## Computed density of states near the Fermi level and work function, films with (100) faces

For 6 films with (100) faces, the table gives the density of states near the Fermi level and work function as calculated with r2SCAN in the unnamed plane-wave code. We take the structures from an earlier relaxation with PBEsol.

```
crystal       crystal structure    film  DOS within 0.2 eV of the Fermi level (states/eV per atom)  work function (eV)
PtSnTe4(100)               C2/m  21.9 Å                                                        0.3                4.62
La3Sc(100)                 Imm2   5.4 Å                                                        1.6                2.81
VO2(100)               P4_2/mnm   6.8 Å                                                        0.3                5.96
Nb5V2(100)                 C2/m   4.6 Å                                                        1.0                3.72
AlB2PN2(100)               Imm2   7.7 Å                                                        0.1                4.48
CaSb2(100)                 Cmcm   9.1 Å                                                        0.4                3.67
```

The table shows a tendency for density of states near the Fermi level to fall where work function rises. One departure is seen for VO2(100), whose work function of 5.96 eV is larger than the 4.48 eV of AlB2PN2(100), while its density of states near the Fermi level of 0.3 states/eV per atom is higher than the 0.1 states/eV per atom of AlB2PN2(100). VO2(100) shows the largest work function in the table, at 5.96 eV, while La3Sc(100) has the smallest, at 2.81 eV.